For 9 crystals that contain strontium we list here the maximum zone-centre phonon frequency without LO shift and volume per atom, which were obtained from calculations with SevenNet-0, carried out in SevenNet. Of the quantities in the table, only the mean atomic mass is not a calculated result, being given by the formula of each crystal.

| crystal | structure | max. phonon at Γ, no LO shift (cm⁻¹) | mean atomic mass (u) | volume per atom (Å³) |
|---|---|---|---|---|
| SrSc2ZrO6 | P4/mmm | 795.3 | 36.48 | 12.94 |
| Sr2TiRuO6 | I4/m | 726.9 | 42.02 | 12.36 |
| Ba2SrTi3O9 | Amm2 | 761.2 | 43.32 | 13.16 |
| SrSc2HfO6 | Imm2 | 671.1 | 45.20 | 12.94 |
| Sr2HfTiO6 | P4/m | 765.1 | 49.76 | 13.14 |
| BaSrZr2O6 | Amm2 | 736.7 | 50.34 | 15.13 |
| SrZrN2 | R-3m | 571.9 | 51.71 | 14.87 |
| KSrFe4As4 | C2/m | 272.1 | 64.98 | 19.12 |
| BaSrZr2Te6 | P-6m2 | 156.9 | 117.30 | 33.77 |

A tendency can be seen between the two properties, in that a higher mean atomic mass usually comes with a lower maximum zone-centre phonon frequency without LO shift. A departure from this tendency is seen for Sr2HfTiO6 and Sr2TiRuO6. Of the two, Sr2HfTiO6 has the higher mean atomic mass, 49.76 u compared with 42.02 u, whereas its maximum zone-centre phonon frequency without LO shift, 765.1 cm⁻¹, is higher than the 726.9 cm⁻¹ of Sr2TiRuO6. Averaged over the 6 crystals that contain oxygen, the maximum zone-centre phonon frequency without LO shift comes to 742.7 cm⁻¹, compared with 333.6 cm⁻¹ for the remainder. The maximum zone-centre phonon frequencies without LO shift range from 156.9 cm⁻¹ for BaSrZr2Te6 up to 795.3 cm⁻¹ for SrSc2ZrO6.